The following table gives calculated values for the Fermi velocity and density of states near the Fermi level of 7 crystals of space group I4/mmm. The calculations were carried out in FLEUR with PBE. All structures had been relaxed beforehand, using PBEsol. Only the mean atomic mass is not a calculated quantity here, as it follows from the formula.

| crystal | mean Fermi velocity (×10⁵ m/s) | mean atomic mass (u) | DOS within 0.2 eV of the Fermi level (states/eV per atom) |
|---|---|---|---|
| VPt3 | 3.2 | 159.0 | 0.9 |
| In | 15.2 | 114.8 | 0.4 |
| VPd3 | 3.0 | 92.6 | 0.8 |
| TiPd2 | 3.3 | 86.9 | 0.7 |
| Sc3Pb | 1.8 | 85.5 | 1.4 |
| VNi3 | 2.7 | 56.8 | 0.7 |
| TiCo3 | 2.2 | 56.2 | 1.2 |

When we compare density of states near the Fermi level and Fermi velocity, we find that they tend to move in opposite directions: a higher density of states near the Fermi level mostly goes with a lower Fermi velocity. The trend does not hold for VPt3 and VNi3. Although the density of states near the Fermi level of VPt3 is higher (0.9 states/eV per atom compared with 0.7 states/eV per atom), its Fermi velocity of 3.2 ×10⁵ m/s is higher than the 2.7 ×10⁵ m/s of VNi3.